Calculated ionisation energy, minimum direct gap and electron affinity for films with (100) faces

This entry records ionisation energy, minimum direct gap and electron affinity of 8 films with (100) faces. The values were calculated with HSE06@PBE, using GPAW 26.7.0. These calculations used structures relaxed previously with PBEsol.

| crystal | crystal structure | film | ionisation energy (eV) | minimum direct gap (eV) | electron affinity (eV) |
|---|---|---|---|---|---|
| ZrO2(100) | P4_2/nmc | 5.4 Å | 5.881 | 4.4 | 1.5 |
| MgSiO3(100) | C2/m | 12.3 Å | 9.099 | 6.6 | 2.6 |
| CaCdF4(100) | C2/m | 6.2 Å | 9.693 | 6.5 | 3.2 |
| SiGeN2O(100) | P2_1 | 19.2 Å | 7.783 | 4.6 | 3.3 |
| Li3SbO4(100) | I4/mmm | 10.4 Å | 7.146 | 3.6 | 3.7 |
| Ca2SnO4(100) | Pbam | 8.6 Å | 6.923 | 3.3 | 3.7 |
| Ga3AsP2(100) | Imm2 | 7.8 Å | 5.633 | 2.0 | 3.8 |
| GaInS2(100) | Pmn2_1 | 7.5 Å | 6.410 | 2.3 | 4.3 |

Where the minimum direct gap was larger, the ionisation energy was mostly higher too. Against this tendency, ZrO2(100) had a larger minimum direct gap than Ca2SnO4(100) (4.4 eV and 3.3 eV) but a lower ionisation energy (5.881 eV and 6.923 eV). At the top of the range in minimum direct gap stood MgSiO3(100) with 6.6 eV, and at the bottom Ga3AsP2(100) with 2.0 eV.